# Effective hole mass, effective electron mass and density of crystals that contain rubidium

For 9 crystals that contain rubidium, the effective hole mass, effective electron mass and density were calculated at the PBEsol level using VASP 6.6.1. The results are collected in the following table.

```
crystal	hole mass (mₑ)	electron mass (mₑ)	density (g/cm³)
CsRbTlSbCl6 (F-43m)	0.13	0.229	3.625
Rb4CuIrC4 (P-3m1)	0.60	0.309	4.218
RbAg3Cl4 (Pm-3m)	0.82	0.277	4.876
RbK2BiCl6 (Fm-3m)	1.03	0.667	2.615
Rb4Br3Cl (Im-3m)	1.06	0.318	3.905
Rb2CdI4 (I4/mmm)	1.38	0.452	4.223
RbCl (rock salt)	1.64	0.419	2.867
CsRbPb2Cl6 (Pmn2_1)	1.69	0.804	4.474
CsRb5O6 (Imm2)	2.33	0.645	4.066
```

No clear trend connects the density with the effective hole mass for these crystals. The highest density in the table belongs to RbAg3Cl4, with 4.876 g/cm³. The lowest belongs to RbK2BiCl6, with 2.615 g/cm³. Whether every crystal in the list can be made is not decided by such calculations. Some of them are purely hypothetical.